The table below lists the ionisation energy, band gap and electron affinity of 15 films that contain lithium, all calculated with HSE06 in VASP. The crystal structures were relaxed beforehand with PBE, a different method from the one used for these values.

| crystal | crystal structure | film | ionisation energy (eV) | band gap (eV) | electron affinity (eV) |
|---|---|---|---|---|---|
| Li4AgCl5(100) | I4/mmm | 3.7 Å | 7.4 | 4.751 | 2.6 |
| LiI(10-10) | wurtzite | 11.9 Å | 7.3 | 5.372 | 1.9 |
| Li4BrCl3(11-20) | R-3m | 9.3 Å | 7.2 | 5.687 | 1.5 |
| LiAlO2(11-20) | R-3m | 12.7 Å | 7.0 | 5.096 | 1.9 |
| Li2HIO(001) | Pnma | 6.6 Å | 6.7 | 4.910 | 1.8 |
| Li2ICl(11-20) | R-3m | 8.0 Å | 6.7 | 4.894 | 1.8 |
| LiGaSe2(11-20) | – | 8 Å, Se at the surface | 6.4 | 2.282 | 4.1 |
| Li2PdH4(101) | I4/mmm | 7.4 Å | 6.3 | 3.043 | 3.2 |
| Li2Ga2TeSe3(11-20) | – | 8 Å, Te at the surface | 6.3 | 2.129 | 4.1 |
| LiInTe2(110) | I-42d | 9.2 Å | 6.1 | 2.435 | 3.7 |
| Li3PSe4(100) | I-42m | 14.9 Å | 6.0 | 2.208 | 3.8 |
| LiP5(100) | Pna2_1 | 10.5 Å | 4.8 | 1.284 | 3.6 |
| LiCdAs(110) | half-Heusler | 8.9 Å | 4.6 | 1.185 | 3.4 |
| Li2Zn2AsP(11-20) | R3m | 8.3 Å | 4.5 | 1.941 | 2.6 |
| Li3Bi(10-10) | P6_3/mmc | 8.3 Å | 3.8 | 0.379 | 3.4 |

If you compare two crystals from the table, the one with the higher ionisation energy usually also has the larger band gap. An example that breaks the trend is Li4AgCl5(100), which has a higher ionisation energy than LiAlO2(11-20) (7.4 eV and 7.0 eV) but a band gap that is smaller (4.751 eV and 5.096 eV).